The distance to the site's neighbours and substitution energy of 11 point defects in crystals that contain gold appear in the table that follows. They come from calculations with MACE-MPA-0, carried out in MACE 0.3.16.

```
crystal    crystal structure                      defect  mean distance to neighbours (Å)  substitution energy (eV)
Ta5AuS                 F-43m  Te-doped, cell of 28 atoms                             2.69                      3.16
ScAuGe                P6_3mc  In-doped, cell of 36 atoms                             2.85                      1.64
Na4Au2SeC               Amm2  Te-doped, cell of 32 atoms                             3.03                      0.61
BeAu                   P2_13  Ag-doped, cell of 32 atoms                             2.57                      0.50
Cs4Au7Sn2               R-3m  Bi-doped, cell of 26 atoms                             2.88                      0.19
In2Ag9Au              P4/mmm  Cd-doped, cell of 24 atoms                             2.98                     -0.03
Ta3Au                  Pm-3n   V-doped, cell of 32 atoms                             2.99                     -0.10
BeAuSb                P6_3mc  Mg-doped, cell of 24 atoms                             2.81                     -0.15
Au                       fcc  Ag-doped, cell of 27 atoms                             2.94                     -0.17
Au5Sn                    R32  In-doped, cell of 24 atoms                             2.98                     -0.31
In2Au           antifluorite  Pd-doped, cell of 24 atoms                             2.82                     -0.54
```

No crystal in the table exceeds the substitution energy of Te-doped Ta5AuS, which is 3.16 eV, and none falls below that of Pd-doped In2Au, which is -0.54 eV. Knowing the distance to the site's neighbours of a crystal in this table tells us little about its substitution energy.

Defect energies here refer to neutral defects, with atoms exchanged with the pure elements.